Mean nearest-neighbour distance and band gap of crystals that contain sodium

This table gives mean nearest-neighbour distance and band gap for 18 crystals that contain sodium. Calculations done in VASP at the LAK level. Not computed: mean atomic mass. It is fixed by the formula.

| crystal | mean nearest-neighbour distance (Å) | mean atomic mass (u) | band gap (eV) |
|---|---|---|---|
| NaIn (CsCl type) | 3.29 | 69 | 0.00 |
| Na3Bi (P6_3/mmc) | 3.21 | 69 | 0.00 |
| Na2PdO6 (R-3) | 1.71 | 28 | 0.57 |
| NaZnAs (P4/nmm) | 2.75 | 54 | 1.09 |
| NaLi2Sb (Heusler) | 2.96 | 40 | 1.18 |
| NaLi2AgS2 (P-4m2) | 2.65 | 35 | 2.49 |
| NaO (P-62m) | 1.94 | 19 | 2.53 |
| Na2O (antifluorite) | 2.38 | 21 | 2.72 |
| Na2WSnO6 (R-3) | 2.02 | 44 | 3.41 |
| Cs2NaSbCl6 (Fm-3m) | 2.89 | 62 | 3.58 |
| Cs2NaCrF6 (Fm-3m) | 2.22 | 45 | 3.69 |
| NaSbO3 (R-3) | 2.05 | 39 | 3.70 |
| Cs2NaInCl6 (Fm-3m) | 2.79 | 62 | 3.96 |
| Cs2NaI3 (P-3m1) | 3.61 | 112 | 4.03 |
| Na2IBr (P4/mmm) | 3.09 | 63 | 4.68 |
| Na2BrCl (P4/mmm) | 2.86 | 40 | 5.67 |
| NaLiBrCl (R3m) | 2.72 | 36 | 5.70 |
| NaLiCl2 (R-3m) | 2.64 | 25 | 6.74 |

For mean nearest-neighbour distance, Cs2NaI3 is at the top with 3.61 Å and Na2PdO6 at the bottom with 1.71 Å. Most crystals here follow one pattern. The higher the mean atomic mass, the larger the mean nearest-neighbour distance. A few break it. Na2WSnO6 and NaLi2AgS2 go against this. Mean atomic mass: 44 u for Na2WSnO6, 35 u for NaLi2AgS2. Mean nearest-neighbour distance: 2.02 Å for Na2WSnO6, 2.65 Å for NaLi2AgS2. So Na2WSnO6 has the higher mean atomic mass but the smaller mean nearest-neighbour distance.